Calculated defect formation energy, maximum shift of a host atom, outward shift of the neighbours and maximum gap near the Fermi level of point defects in crystals that contain nitrogen

VASP 6.6.1 calculations with PBE gave the defect formation energy, maximum shift of a host atom, outward shift of the neighbours and maximum gap near the Fermi level of the 8 point defects in crystals that contain nitrogen in the table.

\begin{tabular}{lrrrrrr}
\hline
crystal & crystal structure & defect & defect formation energy (eV) & max. shift of a host atom (Å) & mean outward shift of neighbours (Å) & max. gap near the Fermi level (eV) \\
\hline
AlIn7N8 & P-42m & N vacancy (next to 1 Al), cell of 31 atoms & 1.61 & 0.369 & 0.37 & 0.8 \\
AlGa4InN6 & P3m1 & In-on-Ga antisite (site 2 of 4), cell of 36 atoms & 1.34 & 0.187 & 0.16 & 0.8 \\
Si3Ge3N8 & P-6 & Ge-on-Si antisite, cell of 28 atoms & 2.51 & 0.092 & 0.08 & 3.0 \\
Ga3AlN4 & P3m1 & Ga-on-Al antisite, cell of 32 atoms & 1.84 & 0.060 & 0.05 & 2.1 \\
ScInN2 & R-3m & Sc-on-In antisite, cell of 28 atoms & -4.38 & 0.061 & -0.05 & 1.7 \\
Y9Sc2InN12 & C2/m & Sc-on-Y antisite (site 2 of 4), cell of 24 atoms & -0.06 & 0.105 & -0.07 & 0.5 \\
Sc3AlN4 & C2/m & Al-on-Sc antisite (site 1 of 2), cell of 32 atoms & 1.69 & 0.081 & -0.07 & 0.5 \\
Li16Nb2N8O & R-3 & Li vacancy (next to 5 Li, 3 N and 1 O), cell of 26 atoms & 2.40 & 0.411 & -0.11 & 3.4 \\
\hline
\end{tabular}

The table shows no clear relation between outward shift of the neighbours and defect formation energy. The outward shift of the neighbours ranges from -0.11 Å for the Li vacancy in Li16Nb2N8O to 0.37 Å for the N vacancy in AlIn7N8.